## Table of volume per atom, maximum atomic spin moment and formation energy for crystals of space group P6_3/mmc

The volume per atom, maximum atomic spin moment and formation energy given here for 9 crystals of space group P6_3/mmc were calculated, with PBE+U as the method and VASP 6.6.1 as the code.

```json
[
  {"crystal": "Al2Co2O5", "volume per atom (Å³)": 10.53, "max. spin moment of an atom (μB)": 2.7, "formation energy (eV/atom)": -2.39},
  {"crystal": "Sr3VIr2O9", "volume per atom (Å³)": 12.80, "max. spin moment of an atom (μB)": 0.4, "formation energy (eV/atom)": -2.30},
  {"crystal": "InCd2FeO5", "volume per atom (Å³)": 14.32, "max. spin moment of an atom (μB)": 4.3, "formation energy (eV/atom)": -1.58},
  {"crystal": "GdCu8Au2Ru", "volume per atom (Å³)": 14.74, "max. spin moment of an atom (μB)": 6.9, "formation energy (eV/atom)": -0.05},
  {"crystal": "GdAl3B3", "volume per atom (Å³)": 14.99, "max. spin moment of an atom (μB)": 6.9, "formation energy (eV/atom)": 0.06},
  {"crystal": "K3Cr2F9", "volume per atom (Å³)": 15.99, "max. spin moment of an atom (μB)": 2.9, "formation energy (eV/atom)": -3.09},
  {"crystal": "CsRb2Cr2F9", "volume per atom (Å³)": 18.33, "max. spin moment of an atom (μB)": 2.9, "formation energy (eV/atom)": -3.09},
  {"crystal": "CsRb2V2F9", "volume per atom (Å³)": 18.61, "max. spin moment of an atom (μB)": 1.9, "formation energy (eV/atom)": -3.18},
  {"crystal": "EuIn2Tl2Pt4", "volume per atom (Å³)": 22.14, "max. spin moment of an atom (μB)": 6.7, "formation energy (eV/atom)": -0.38}
]
```

The maximum atomic spin moment and the formation energy broadly follow each other in this table: where one is larger, the other is mostly higher. An example that does not fit is K3Cr2F9, whose maximum atomic spin moment (2.9 μB) is larger than that of Sr3VIr2O9 (0.4 μB), although its formation energy (-3.09 eV/atom) is lower than that of Sr3VIr2O9 (-2.30 eV/atom). If we take only the 3 crystals that contain fluorine, the mean formation energy is -3.12 eV/atom, compared with -1.11 eV/atom for the remaining ones. At the top of the range in formation energy sits GdAl3B3 with 0.06 eV/atom, and at the bottom CsRb2V2F9 with -3.18 eV/atom.